**Change in volume per atom, substitution energy and distance to the site's neighbours of sodium-doped crystals**

The table lists change in volume per atom, substitution energy and distance to the site's neighbours for 6 sodium-doped crystals. All values were calculated with rVV10 in the unnamed plane-wave code.

| crystal | crystal structure | defect | change in volume (%) | substitution energy (eV) | mean distance to neighbours (Å) |
|---|---|---|---|---|---|
| SnSe2 | CdI2 type | Na-doped, cell of 27 atoms | -1.806 | 0.5 | 2.9357 |
| In2Te3 | R-3m | Na-doped, cell of 35 atoms | -0.576 | -0.1 | 3.1390 |
| PtSe2 | CdI2 type | Na-doped, cell of 54 atoms | -0.080 | 0.5 | 2.8071 |
| InSe | P-6m2 | Na-doped, cell of 32 atoms | 0.294 | 1.1 | 2.9878 |
| MoS2 | P6_3/mmc | Na-doped, cell of 54 atoms | 1.050 | 4.9 | 2.6072 |
| MoSe2 | P6_3/mmc | Na-doped, cell of 24 atoms | 2.440 | 3.7 | 2.7210 |

- As a rule, the entries with a larger distance to the site's neighbours are those with a lower substitution energy.
- The trend does not hold for Na-doped InSe and Na-doped PtSe2. Although the distance to the site's neighbours of Na-doped InSe is larger (2.9878 Å versus 2.8071 Å), its substitution energy is higher (1.1 eV versus 0.5 eV).
- The distance to the site's neighbours is largest for Na-doped In2Te3 and smallest for Na-doped MoS2, at 3.1390 Å and 2.6072 Å respectively.

The defects are neutral, and their energies are for atoms exchanged with the pure elements.